Summary of density and minimum optical phonon frequency across crystals that contain platinum

The table below gives the density and minimum optical phonon frequency of 9 crystals that contain platinum, all calculated with optB86b-vdW in VASP.

| crystal | density (g/cm³) | min. optical phonon at Γ (cm⁻¹) |
|---|---|---|
| PtS2 (CdI2 type) | 7.88 | 290.31 |
| LiCd2Pt (Heusler) | 10.30 | 124.03 |
| PtTe2 (CdI2 type) | 9.95 | 102.47 |
| TaPt2 (I4/mmm) | 19.48 | 109.65 |
| NiPt2Sn (P4/mmm) | 15.40 | 73.01 |
| LiIn2Pt (Heusler) | 10.08 | 107.36 |
| NbPt2 (I4/mmm) | 16.46 | 109.59 |
| Pt2Si (antifluorite) | 14.85 | 157.74 |
| LuPt3 (Cu3Au type) | 18.91 | 118.47 |

Of all the crystals here, TaPt2 has the highest density (19.48 g/cm³) and PtS2 the lowest (7.88 g/cm³). As far as this table goes, knowing the minimum optical phonon frequency of a crystal tells you little about its density.